# Calculated maximum shift of a host atom, outward shift of the neighbours and density of states near the Fermi level of arsenic vacancies

For 19 arsenic vacancies, unnamed-code calculations at the PBEsol level give the maximum shift of a host atom, outward shift of the neighbours and density of states near the Fermi level shown below.

\begin{tabular}{lrrrrr}
\hline
crystal & crystal structure & defect & max. shift of a host atom (Å) & mean outward shift of neighbours (Å) & DOS within 0.4 eV of the Fermi level (states/eV per atom) \\
\hline
ZnSnSbAs & R3m & As vacancy, cell of 27 atoms & 0.645 & 0.3 & 0.14 \\
BaHfAs2 & R-3m & As vacancy, cell of 27 atoms & 0.291 & 0.3 & 0.34 \\
In7Sb2As5 & Immm & As vacancy (site 1 of 3), cell of 27 atoms & 0.237 & 0.2 & 0.44 \\
Hf3As2S3 & P-62m & As vacancy, cell of 23 atoms & 0.288 & 0.2 & 0.23 \\
Ni2AsP & C2/m & As vacancy, cell of 31 atoms & 0.183 & 0.1 & 0.51 \\
ZrAs & P6\_3/mmc & As vacancy (site 2 of 2), cell of 31 atoms & 0.087 & 0.1 & 0.40 \\
ThSc3As4 & Pm-3m & As vacancy (next to 4 Sc and 2 Th), cell of 31 atoms & 0.124 & 0.0 & 0.38 \\
Y8SbAs3Te4 & R-3m & As vacancy, cell of 31 atoms & 0.056 & 0.0 & 0.42 \\
Ta5As4 & I4/m & As vacancy, cell of 26 atoms & 0.068 & 0.0 & 0.40 \\
LiAuAsCl & Pmmn & As vacancy, cell of 31 atoms & 0.472 & 0.0 & 0.22 \\
ScPd7As2 & I4/mmm & As vacancy, cell of 29 atoms & 0.101 & -0.1 & 0.35 \\
Zn3CrAs2Cl2 & Cmm2 & As vacancy, cell of 31 atoms & 0.752 & -0.1 & 0.22 \\
ScIrAs & P-62m & As vacancy (next to 6 Ir and 3 Sc), cell of 26 atoms & 0.490 & -0.2 & 0.42 \\
BaMn2As2 & I4/mmm & As vacancy, cell of 24 atoms & 0.190 & -0.2 & 0.50 \\
In4As2PN & R3m & As vacancy (site 1 of 2), cell of 31 atoms & 0.322 & -0.2 & 0.16 \\
In2AsN & R3m & As vacancy, cell of 51 atoms & 0.482 & -0.2 & 0.17 \\
Ba7Ga4As9 & Pmmn & As vacancy (site 5 of 5), cell of 39 atoms & 0.540 & -0.4 & 0.12 \\
Ga2SbAs & R3m & As vacancy, cell of 27 atoms & 2.375 & -0.6 & 0.23 \\
Ga4Sb2AsP & Cm & As vacancy, cell of 31 atoms & 2.361 & -0.6 & 0.20 \\
\hline
\end{tabular}

The highest density of states near the Fermi level belongs to the As vacancy in Ni2AsP (0.51 states/eV per atom), the lowest to the As vacancy in Ba7Ga4As9 (0.12 states/eV per atom). Crystals with a larger maximum shift of a host atom mostly have a lower density of states near the Fermi level.

Against this tendency, the maximum shift of a host atom of the As vacancy in Ga2SbAs exceeds that of the As vacancy in In4As2PN (2.375 Å against 0.322 Å), while its density of states near the Fermi level is higher: 0.23 states/eV per atom against 0.16 states/eV per atom. With almost equal maximum shifts of a host atom, 0.490 Å and 0.482 Å, the As vacancy in ScIrAs and the As vacancy in In2AsN still differ clearly in density of states near the Fermi level: 0.42 states/eV per atom against 0.17 states/eV per atom.